For 8 crystals of space group C2/m that contain bromine, I give the volume per atom and density below. These are calculated values, obtained with SevenNet-l3i5+D3(BJ) as implemented in SevenNet. Unlike the other columns, the mean atomic mass follows from the formula alone.

| crystal | volume per atom (Å³) | mean atomic mass (u) | density (g/cm³) |
|---|---|---|---|
| Mg2BrCl3 | 23.54 | 39.14 | 2.762 |
| Na3Li3CdBr8 | 24.37 | 56.10 | 3.822 |
| SiBr3 | 33.73 | 66.95 | 3.296 |
| GaCuBr4 | 24.98 | 75.48 | 5.017 |
| NbSe2Br2 | 25.59 | 82.13 | 5.330 |
| InCuBr4 | 26.79 | 83.00 | 5.144 |
| Cs3I2Br | 45.01 | 122.07 | 4.503 |
| Bi3Se4Br | 28.22 | 127.84 | 7.522 |

The density and the mean atomic mass tend to rise together in this table. I note an exception in NbSe2Br2 and Cs3I2Br. The density is 5.330 g/cm³ for NbSe2Br2 and 4.503 g/cm³ for Cs3I2Br, and the mean atomic mass is 82.13 u and 122.07 u, so the mean atomic mass of NbSe2Br2 is lower. Why is Cs3I2Br less dense than NbSe2Br2 when its atoms are heavier? Its volume per atom is 45.01 Å³, against 25.59 Å³ for NbSe2Br2, and that larger volume is enough to outweigh the higher mass. Of all entries, Bi3Se4Br shows the highest density, 7.522 g/cm³. At the other end is Mg2BrCl3, with 2.762 g/cm³.